### Crystals of four elements: maximum zone-centre phonon frequency without LO shift and mean nearest-neighbour distance

Listed below are 9 crystals of four elements with their maximum zone-centre phonon frequency without LO shift and mean nearest-neighbour distance. The values were calculated in GPAW at the PBE level. Some of these crystals exist only on paper, and calculations of this kind could not show whether all of them can be made.

```
crystal             max. phonon at Γ, no LO shift (cm⁻¹)  mean nearest-neighbour distance (Å)
ScInCdC2 (P-4m2)                                   439.6                               2.3679
KNa2PS4 (I-42m)                                    516.5                               2.4130
AlInAsP (P3m1)                                     365.4                               2.4790
GaInAsP (R3m)                                      308.2                               2.5101
Cs2RbBiF6 (Fm-3m)                                  441.4                               2.5727
Cd2Hg2TeS3 (P3m1)                                  268.0                               2.6143
Ca3Ag3AsP2 (P-6)                                   242.0                               2.7846
Cs2LiLuCl6 (Fm-3m)                                 270.4                               2.8343
AuSbTeSe (P3m1)                                    131.8                               2.9241
```

Crystals with a higher maximum zone-centre phonon frequency without LO shift mostly had a smaller mean nearest-neighbour distance. Cs2RbBiF6 and AlInAsP went against this. With a maximum zone-centre phonon frequency without LO shift of 441.4 cm⁻¹, Cs2RbBiF6 exceeded AlInAsP, at 365.4 cm⁻¹, yet the mean nearest-neighbour distance of Cs2RbBiF6 was 2.5727 Å and thus larger than the 2.4790 Å of AlInAsP.